Calculations with SCAN in VASP gave the maximum atomic spin moment and gap between filled and empty levels shown here for 6 point defects in crystals that contain zirconium. The calculations used structures previously relaxed with PBEsol.

| crystal | crystal structure | defect | max. spin moment of an atom (μB) | gap between filled and empty levels (eV) |
|---|---|---|---|---|
| ZrHfO4 | P-4m2 | 12.5% N, −1% biaxial strain in the (001) plane | 0.493 | 0.00 |
| ZrHfTi2O8 | Pm | Sb-doped, cell of 24 atoms | 0.240 | 0.84 |
| Zr3HfO8 | Amm2 | 6.25% N | 0.497 | 0.88 |
| ZrO2 | P4_2/nmc | N-doped, cell of 24 atoms | 0.497 | 0.87 |
| Ba2ZrHfO6 | P4/mmm | 16.7% N | 0.593 | 0.00 |
| Ba2ZrSnO6 | P4/mmm | P-doped, cell of 40 atoms | 0.327 | 0.35 |

In this set, the maximum atomic spin moment shows no clear dependence on the gap between filled and empty levels.